# Effective hole mass and shear modulus of crystals of space group Fm-3m: calculated values

I calculated the effective hole mass and shear modulus of 10 crystals of space group Fm-3m with PBE, using CP2K, and the values are collected below.

```
crystal     hole mass (mₑ)  shear modulus (GPa)
Ba2TiSnO6            1.145                   94
ScPb2SbO6            0.572                   68
Sr2ZrTiO6            1.227                   96
BaSrHf2O6            1.183                  104
LiRePb2O6            0.471                   36
Cs2AgAsCl6           0.448                   10
Ba2TiPbO6            1.242                   80
Cs2SrPbF6            1.161                   18
TiSnPb2O6            0.536                   61
Ba2HfPbO6            1.280                   81
```

Ba2HfPbO6 has the largest effective hole mass in the table (1.280 mₑ), and Cs2AgAsCl6 has the smallest effective hole mass (0.448 mₑ). The shear modulus and the effective hole mass tend to go together: a higher shear modulus mostly comes with a larger effective hole mass.

This does not hold for BaSrHf2O6 and Ba2HfPbO6. With 104 GPa against 81 GPa, BaSrHf2O6 has the higher shear modulus, yet its effective hole mass is smaller: 1.183 mₑ against 1.280 mₑ. Ba2TiSnO6 likewise does not follow the tendency when compared with Ba2TiPbO6. Its shear modulus is higher (94 GPa versus 80 GPa), but its effective hole mass is smaller (1.145 mₑ versus 1.242 mₑ).